The table below collects the ionisation energy, minimum direct gap and electron affinity of 10 films that contain hafnium, all of which were calculated with HSE06@PBE in GPAW. The geometries were not relaxed anew here, but taken from an earlier relaxation with r2SCAN.

```
crystal           crystal structure    film  ionisation energy (eV)  minimum direct gap (eV)  electron affinity (eV)
K4HfCS6(010)                   Imm2   5.7 Å                   4.662                      3.0                   1.762
HfO2(010)                    Pca2_1  10.0 Å                   8.245                      5.4                   2.888
ZrHfSe4(010)                 P2_1/m   7.9 Å                   5.614                      1.8                   3.825
Hf2N2O(101)                  I4/mmm  11.2 Å                   5.749                      4.0                   2.195
HfSiO4(010)                    Cmmm   9.8 Å                   8.022                      3.2                   4.960
MgHf2O5(010)                   Cmcm  10.3 Å                   8.345                      5.1                   3.212
MgHfIn2O6(11-20)              P-3m1   3.5 Å                   7.329                      3.6                   3.740
HfSnO4(100)                    Cmmm   6.8 Å                   8.925                      3.5                   5.475
ZrHfO4(010)                      Pc  10.1 Å                   8.210                      5.3                   2.950
HfSiC2(11-20)                  P3m1   5.0 Å                   3.990                      1.3                   2.842
```

The ionisation energy and the minimum direct gap broadly move together in this set, so that crystals with a higher ionisation energy mostly show a larger minimum direct gap as well. HfSnO4(100) runs against this tendency: its ionisation energy of 8.925 eV is higher than that of ZrHfO4(010) (8.210 eV), yet its minimum direct gap, 3.5 eV, is smaller than the 5.3 eV found for ZrHfO4(010).